Calculated density and volume per atom of crystals of space group P-3m1

For 18 crystals of space group P-3m1, we calculated the density and volume per atom with r2SCAN in the unnamed plane-wave code, and the results are collected in the table below. Unlike the other columns, the mean atomic mass is obtained from the formula rather than from the calculations.

| crystal | density (g/cm³) | volume per atom (Å³) | mean atomic mass (u) |
|---|---|---|---|
| Be3C2 | 2.4 | 7.13 | 10.21 |
| Na | 1.0 | 37.81 | 22.99 |
| Mg2ZnO3 | 4.8 | 9.44 | 27.00 |
| SrAl2H2 | 2.8 | 16.75 | 28.72 |
| Ti3C2 | 4.6 | 12.06 | 33.52 |
| Nb2H3 | 7.2 | 8.75 | 37.77 |
| NaFe2P2 | 4.2 | 15.65 | 39.33 |
| Al3Ni2 | 4.9 | 13.52 | 39.67 |
| Zr2B3 | 5.2 | 13.63 | 42.98 |
| B2As3 | 5.4 | 15.17 | 49.28 |
| La2H3 | 5.7 | 16.40 | 56.17 |
| Cd3C2 | 7.6 | 15.77 | 72.25 |
| Cs3Cl2 | 3.5 | 44.15 | 93.93 |
| Al3Pt2 | 9.8 | 15.94 | 94.22 |
| CrTe2 | 6.4 | 26.71 | 102.40 |
| GeSn2 | 5.5 | 31.04 | 103.35 |
| Ta3N2 | 13.7 | 13.81 | 114.17 |
| Tl3O2 | 10.4 | 20.62 | 129.03 |

Across the table, mean atomic mass and density broadly rise together. Exceptions do occur. Cs3Cl2 has a higher mean atomic mass than Nb2H3 (93.93 u against 37.77 u), yet its density is lower (3.5 g/cm³ against 7.2 g/cm³).

Despite heavier atoms, Cs3Cl2 falls below Nb2H3 in density. Each atom of Cs3Cl2 occupies 44.15 Å³, compared with 8.75 Å³ in Nb2H3, and since density is mean atomic mass over volume per atom, this larger volume decides the comparison. Although their mean atomic masses are almost equal, 93.93 u for Cs3Cl2 and 94.22 u for Al3Pt2, the densities differ markedly: 3.5 g/cm³ against 9.8 g/cm³.